Using PBEsol in VASP, we computed the density and formation energy of 8 crystals that contain germanium. The table summarizes these results.

```
crystal	density (g/cm³)	formation energy (eV/atom)
Ti2GeSnO8 (R3m)	2.3	-2.2528
Ca12SiGe3O4 (Pmm2)	3.2	-1.6130
Tl2GeSnCl6 (P4/mmm)	4.5	-0.9036
Ti2GeSnS6 (P4/mmm)	3.9	-0.5665
ZrHfGe2N4 (Pmm2)	7.9	-0.5250
Ge4Te3Se (R3m)	6.1	-0.1174
Au2HgGeS4 (I-42m)	7.4	-0.0934
NbSi5Ge3C3 (P3m1)	4.7	0.1402
```

A higher formation energy usually goes with a higher density in this set. An exception appears for NbSi5Ge3C3 and ZrHfGe2N4. Their formation energies are 0.1402 eV/atom and -0.5250 eV/atom, so the formation energy of NbSi5Ge3C3 is higher. Their densities are 4.7 g/cm³ and 7.9 g/cm³, so the density of NbSi5Ge3C3 is lower. The mean density is 3.6 g/cm³ over the 3 crystals that contain tin. It is 5.9 g/cm³ over the remaining crystals. Among these crystals, the density is highest for ZrHfGe2N4 (7.9 g/cm³). It is lowest for Ti2GeSnO8 (2.3 g/cm³).